### On the basal-plane lattice thermal conductivity at 300 K, estimated Vickers hardness and basal-plane phonon-limited electron mobility at 300 K of crystals that contain boron

For 13 crystals that contain boron, the table gives the basal-plane lattice thermal conductivity at 300 K, estimated Vickers hardness and basal-plane phonon-limited electron mobility at 300 K as calculated with PBEsol in Quantum ESPRESSO 7.5. For the mobility, the bands were fitted to HSE06 in VASP, and the electron–phonon couplings come from a GGA in Quantum ESPRESSO.

| crystal | structure | basal-plane lattice thermal conductivity at 300 K (W/(m K)) | estimated Vickers hardness (GPa) | basal-plane phonon-limited electron mobility at 300 K (cm²/(V s)) |
|---|---|---|---|---|
| AlBP2 | P-4m2 | 97 | 11.3 | 220.5 |
| AlBN2 | P3m1 | 26 | 21.7 | 97.4 |
| GaBPN | P3m1 | 163 | 18.0 | 877.1 |
| AlBAs2 | P-4m2 | 86 | 9.4 | 169.0 |
| B2SbAs | R3m | 339 | 15.3 | 685.2 |
| AlBP2 | R3m | 62 | 10.9 | 392.8 |
| BAs | wurtzite | 983 | 19.6 | 736.4 |
| B3AsN2 | I-4m2 | 141 | 33.8 | 700.7 |
| AlBN2 | R3m | 27 | 21.4 | 218.8 |
| BN | wurtzite | 716 | 58.7 | 2263.0 |
| AlB2N3 | I-4m2 | 220 | 33.5 | 492.6 |
| AlBAs2 | P3m1 | 53 | 9.0 | 415.1 |
| AlBAs2 | R3m | 60 | 9.0 | 353.1 |

The highest basal-plane lattice thermal conductivity at 300 K in the table belongs to BAs, the lowest basal-plane lattice thermal conductivity at 300 K to AlBN2 (P3m1). As a tendency, the basal-plane lattice thermal conductivity at 300 K is higher in those crystals whose basal-plane phonon-limited electron mobility at 300 K is higher. Compare AlBAs2 (P3m1) and AlBP2 (P-4m2): the first has the higher basal-plane phonon-limited electron mobility at 300 K, 415.1 cm²/(V s) against 220.5 cm²/(V s), but its basal-plane lattice thermal conductivity at 300 K is lower, 53 W/(m K) against 97 W/(m K). The series AlBN2 (R3m) 27 W/(m K), AlBP2 (R3m) 62 W/(m K), AlBAs2 (R3m) 60 W/(m K) replaces one element by the next one down its group, yet the basal-plane lattice thermal conductivity at 300 K rises at some steps and falls at others.